Table of density of states near the Fermi level and volume per atom for crystals that contain rhenium

For 17 crystals that contain rhenium I calculated the density of states near the Fermi level and volume per atom with PBEsol, running the calculations in VASP 6.6.1. The table lists the results. Unlike the other columns, the mean atomic mass needs no calculation beyond the formula.

| crystal | structure | mean atomic mass (u) | DOS within 0.2 eV of the Fermi level (states/eV per atom) | volume per atom (Å³) |
|---|---|---|---|---|
| Ir5Re3 | Pmm2 | 190.0 | 0.709 | 14.2 |
| ReW | Cmmm | 185.0 | 0.831 | 15.2 |
| NbRe3 | P4/mmm | 162.9 | 0.892 | 15.2 |
| Ta2RuRe | Heusler | 162.3 | 0.648 | 15.7 |
| TaNbRe2 | C2/m | 161.6 | 0.556 | 15.9 |
| Re7Mo3 | P3m1 | 159.1 | 0.983 | 14.9 |
| TaVRe | Imma | 139.4 | 0.889 | 15.3 |
| Rh5Re3 | Pmm2 | 134.1 | 0.927 | 13.8 |
| TiRe2Mo | Heusler | 129.1 | 0.394 | 14.8 |
| ReMo4 | C2/m | 114.0 | 0.821 | 15.2 |
| V2Ga2CoRe3 | R3m | 107.4 | 0.632 | 13.3 |
| NiReAs | half-Heusler | 106.6 | 1.297 | 14.7 |
| CoReSi2 | P2_1 | 75.3 | 0.414 | 12.3 |
| ScReC2 | P6_3/mmc | 63.8 | 0.055 | 10.6 |
| Ba2TiReO6 | Fm-3m | 60.5 | 0.448 | 12.7 |
| Sr2ScReO6 | Fm-3m | 50.2 | 0.428 | 12.8 |
| Li4ReO4 | I4/m | 30.9 | 0.184 | 9.8 |

Most crystals with a higher mean atomic mass also come out with a larger volume per atom. This does not hold for Ir5Re3 and TaVRe: Ir5Re3 has the higher mean atomic mass of the two, 190.0 u against 139.4 u, and still the smaller volume per atom, 14.2 Å³ against 15.3 Å³. Averaged over the 3 crystals that contain oxygen, the volume per atom is 11.8 Å³. For the rest it is 14.4 Å³.